**Progress table: electron affinity, ionisation energy and minimum direct gap of films that contain phosphorus**

The table below lists the electron affinity, ionisation energy and minimum direct gap I have calculated so far for 14 films that contain phosphorus, using PBE in GPAW. For the structures I used geometries previously relaxed with LDA.

| crystal | crystal structure | film | electron affinity (eV) | ionisation energy (eV) | minimum direct gap (eV) |
|---|---|---|---|---|---|
| Si15P2N18(0001) | – | 7 Å, P at the surface | 4.317 | 5.8 | 1.73 |
| Al2Ga3P5(010) | Cm | 7.7 Å | 4.263 | 5.5 | 1.57 |
| GaBP2(11-20) | R3m | 3.5 Å | 3.879 | 5.5 | 1.62 |
| Al4As3P(10-10) | – | 14 Å, P at the surface | 3.761 | 5.3 | 1.79 |
| Ga3SbP2(11-20) | P3m1 | 4.0 Å | 3.637 | 5.3 | 1.78 |
| AlInAsP(11-20) | R3m | 8.1 Å | 3.892 | 5.2 | 1.69 |
| GaP(10-10) | wurtzite | 13.2 Å | 3.868 | 5.2 | 1.51 |
| Ga3As2P(10-10) | – | 10 Å, P at the surface | 3.877 | 5.2 | 1.31 |
| In3AsP2(11-20) | P3m1 | 6.3 Å | 4.499 | 5.0 | 0.80 |
| GaIn2AsP2(010) | Imm2 | 12.2 Å | 3.903 | 5.0 | 1.05 |
| InCuPI(11-20) | R3m | 14.5 Å | 3.938 | 4.9 | 0.93 |
| Ga2SbP(11-20) | – | 8 Å, Sb at the surface | 3.978 | 4.9 | 1.28 |
| Ga4BiSbP2(11-20) | – | 8 Å, Bi at the surface | 3.741 | 4.6 | 1.19 |
| In3SbP2(110) | – | 12 Å, Sb at the surface | 3.785 | 4.2 | 0.53 |

I find the largest electron affinity for In3AsP2(11-20), at 4.499 eV, and the smallest electron affinity for Ga3SbP2(11-20), at 3.637 eV. I see no clear relation between minimum direct gap and electron affinity in this table. Among the crystals that contain antimony, 4 in all, the electron affinity averages 3.785 eV, against 4.020 eV for the others.